**Films that contain sulfur: band gap, ionisation energy and surface energy**

This table lists band gap, ionisation energy and surface energy for 14 films that contain sulfur, all calculated with HSE06 in the unnamed code.

\begin{tabular}{lrrrrr}
\hline
crystal & crystal structure & film & band gap (eV) & ionisation energy (eV) & surface energy (J/m²) \\
\hline
InAg2BS4(100) & I-4 & 13.9 Å & 2.31 & 5.785 & 0.6 \\
ZnCd2Hg2S5(010) & Cm & 6.1 Å & 2.35 & 6.322 & 0.4 \\
YS2(010) & C2/m & 4.3 Å & 3.06 & 6.024 & 0.6 \\
In2S3(11-20) & R-3c & 13.1 Å & 1.39 & 6.871 & 0.5 \\
Ag2SO3(001) & P2\_1/c & 4.7 Å & 3.61 & 6.524 & 0.2 \\
CdHg2Se2S(100) & Cmc2\_1 & 6.4 Å & 2.29 & 6.370 & 0.2 \\
ScInS2(11-20) & P6\_3/mmc & 5.5 Å & 1.89 & 4.630 & 0.6 \\
CdAg2SiS4(100) & I-42m & 13.8 Å & 1.70 & 6.644 & 0.7 \\
Mg2ZnCd2S5(100) & Imm2 & 8.0 Å & 3.27 & 6.744 & 0.5 \\
GaAg2BS4(100) & I-4 & 5.5 Å & 2.58 & 5.909 & 0.5 \\
SrS3(100) & Aea2 & 6.7 Å & 2.25 & 5.307 & 0.3 \\
Ag2GeTeS2(010) & Imm2 & 11.9 Å & 1.11 & 5.526 & 0.2 \\
Ag2SnSeS2(100) & Cmc2\_1 & 12.2 Å & 1.85 & 5.952 & 0.1 \\
BaTiS4(001) & C2/c & 5.6 Å & 2.60 & 5.722 & 0.2 \\
\hline
\end{tabular}

In2S3(11-20) has the highest ionisation energy here, 6.871 eV. At the other end is ScInS2(11-20), with 4.630 eV. As far as this table goes, band gap and ionisation energy look unrelated. Take the 4 crystals that contain cadmium: mean ionisation energy 6.520 eV. The others: mean ionisation energy 5.825 eV.